The table below lists the calculated transverse speed of sound and elastic constant C11 of 7 crystals that contain rubidium. All values were obtained with SevenNet-0 in SevenNet.

| crystal | transverse speed of sound (km/s) | C11 (GPa) |
|---|---|---|
| RbZn2BCl2O3 (R32) | 1.923 | 78 |
| RbKSn2O3 (R-3m) | 1.760 | 64 |
| RbCdF3 (cubic perovskite) | 2.189 | 99 |
| RbCl (rock salt) | 1.645 | 27 |
| Rb2Sn2O5 (P4/mmm) | 2.677 | 150 |
| RbCdBr3 (cubic perovskite) | 1.552 | 45 |
| RbHgCO3F (P-6m2) | 1.645 | 75 |

The highest elastic constant C11 in the table belongs to Rb2Sn2O5 (150 GPa), and the lowest belongs to RbCl (27 GPa). Crystals with a higher elastic constant C11 tend to have a higher transverse speed of sound as well. Compare RbCdBr3 with RbCl. The elastic constant C11 is higher for RbCdBr3 (45 GPa against 27 GPa), but the transverse speed of sound of RbCdBr3 is lower (1.552 km/s against 1.645 km/s). The 4 crystals that contain oxygen have a mean elastic constant C11 of 92 GPa, while the others average 57 GPa.